This table covers 9 crystals of four elements. Its columns give the formation energy and mean nearest-neighbour distance. The numbers come from PBEsol calculations run in VASP. One column is different from the others. The mean atomic mass comes from the formula, not from the calculations.

| crystal | structure | mean atomic mass (u) | formation energy (eV/atom) | mean nearest-neighbour distance (Å) |
|---|---|---|---|---|
| In2Au2Se3O3 | C2 | 90.85 | -0.515 | 2.18 |
| AuPtGe5Sn3 | P1 | 111.13 | -0.103 | 2.65 |
| ZnCdGe4O10 | Amm2 | 39.27 | -1.563 | 1.87 |
| KPb2BiO6 | I-42m | 75.85 | -1.072 | 2.26 |
| YTiAl2O6 | I-42m | 28.67 | -3.068 | 1.93 |
| Al3InAs3P | Cm | 56.44 | -0.396 | 2.43 |
| InAgAsCl | I2_12_12_1 | 83.27 | -0.226 | 2.56 |
| Sr3Hf2SnO9 | P4/mmm | 58.84 | -3.091 | 2.21 |
| SiGe4Sn8Pb3 | P3m1 | 118.12 | 0.163 | 2.64 |

- A pattern appears when we sort by formation energy. As the formation energy becomes higher, the mean nearest-neighbour distance mostly becomes larger. Some crystals may break the pattern.
- Not every crystal follows this trend. Compare ZnCdGe4O10 with Sr3Hf2SnO9. ZnCdGe4O10 has the higher formation energy of the two, -1.563 eV/atom against -3.091 eV/atom. Yet its mean nearest-neighbour distance is smaller, 1.87 Å against 2.21 Å.
- Let us start with the mean nearest-neighbour distance. AuPtGe5Sn3 has the largest mean nearest-neighbour distance in the table, at 2.65 Å. ZnCdGe4O10 has the smallest, at 1.87 Å.

One caution applies here. Some of these crystals exist only on paper. Calculations of this kind do not tell us whether all of them can be made.